Defect formation energy, outward shift of the neighbours and maximum shift of a host atom for a set of point defects in crystals that contain titanium

In this exercise we examine 16 point defects in crystals that contain titanium. The table reports their defect formation energy, outward shift of the neighbours and maximum shift of a host atom, each calculated with PET-OMat-S as implemented in UPET 0.3.1.

```
crystal    crystal structure                                                                 defect  defect formation energy (eV)  mean outward shift of neighbours (Å)  max. shift of a host atom (Å)
TiNbCo4                F-43m                                    Nb-on-Ti antisite, cell of 24 atoms                          0.51                                   0.0                          0.032
TiSi                    Cmmm  Si vacancy, +0.8% biaxial strain in the (010) plane, cell of 31 atoms                          1.82                                   0.0                          0.054
Zr3Ti2Al                 R32                                    Ti-on-Zr antisite, cell of 24 atoms                         -0.05                                   0.0                          0.055
TiSiC2                  P3m1                              C vacancy (site 8 of 8), cell of 47 atoms                          0.82                                   0.0                          0.068
ZrTiSeC                  R3m                                    Ti-on-Zr antisite, cell of 28 atoms                          0.39                                   0.0                          0.069
TiTaNb2C4               P2/m                                           Ti vacancy, cell of 31 atoms                          5.33                                   0.0                          0.073
Ti2AlCu               P4/mmm            Cu-on-Ti antisite (next to 8 Al and 4 Ti), cell of 32 atoms                          0.67                                   0.0                          0.086
TiAl2                   Cmcm                   Al vacancy (next to 8 Al and 4 Ti), cell of 35 atoms                          1.70                                   0.0                          0.086
ZrTiSi2               Pmn2_1                                           Ti vacancy, cell of 31 atoms                          3.02                                  -0.1                          0.112
ZrTi3Si8                Amm2                             Ti vacancy (site 1 of 2), cell of 35 atoms                          3.18                                  -0.1                          0.150
Ti2NbAl9                C2/m                                           Ti vacancy, cell of 35 atoms                          2.33                                   0.0                          0.157
Ti3Nb2CN4                 Cm                              N vacancy (site 3 of 4), cell of 29 atoms                          2.33                                   0.1                          0.176
ZrHf2TiO8                I-4                      Ti-on-Hf antisite (4-fold site), cell of 24 atoms                          1.67                                  -0.2                          0.246
Ti2AlNi2P                R3m                            Ti vacancy (10-fold site), cell of 23 atoms                          3.34                                   0.0                          0.268
TiPtSi                 I-4m2  Pt vacancy, −0.8% biaxial strain in the (001) plane, cell of 23 atoms                          3.35                                  -0.1                          0.275
BaSrTi2O6               P4mm                             Ti vacancy (6-fold site), cell of 39 atoms                         14.00                                   0.2                          0.468
```

Of the crystals in the table, the Ti vacancy in BaSrTi2O6 has the largest maximum shift of a host atom, at 0.468 Å, and the Nb-on-Ti antisite in TiNbCo4 the smallest, at 0.032 Å. In most cases, the crystals whose defect formation energy is higher are also those whose maximum shift of a host atom is larger. One exception is the Ti vacancy in TiTaNb2C4. Its defect formation energy of 5.33 eV exceeds the 1.67 eV of the Ti-on-Hf antisite in ZrHf2TiO8, while its maximum shift of a host atom, at 0.073 Å, is smaller than that of the Ti-on-Hf antisite in ZrHf2TiO8, at 0.246 Å.

The defect energies are for neutral defects, with atoms exchanged with the pure elements.